The table below lists the electron affinity and band gap of 6 films with (10-11) faces, calculated at the PBEsol level with Quantum ESPRESSO 7.5. All calculations were carried out on structures that had been relaxed beforehand using PBE.

| crystal | crystal structure | film | electron affinity (eV) | band gap (eV) |
|---|---|---|---|---|
| NaNbO3(10-11) | – | 9 Å, O at the surface | 2.655 | 3.791 |
| MgSiO3(10-11) | R-3 | 7.9 Å | 2.395 | 3.160 |
| Na2Nb2SeO5(10-11) | – | 9 Å, Se at the surface | 3.795 | 2.443 |
| ZnSnO3(10-11) | R-3 | 8.8 Å | 5.702 | 1.179 |
| CaZn2As2(10-11) | P-3m1 | 9.7 Å | 3.940 | 0.749 |
| Rb2O(10-11) | R-3m | 18.2 Å | 1.433 | 0.319 |

Among the crystals in the table, NaNbO3(10-11) has the largest band gap (3.791 eV), whereas Rb2O(10-11) has the smallest (0.319 eV). Comparing the band gap with the electron affinity, we find no clear trend in this table.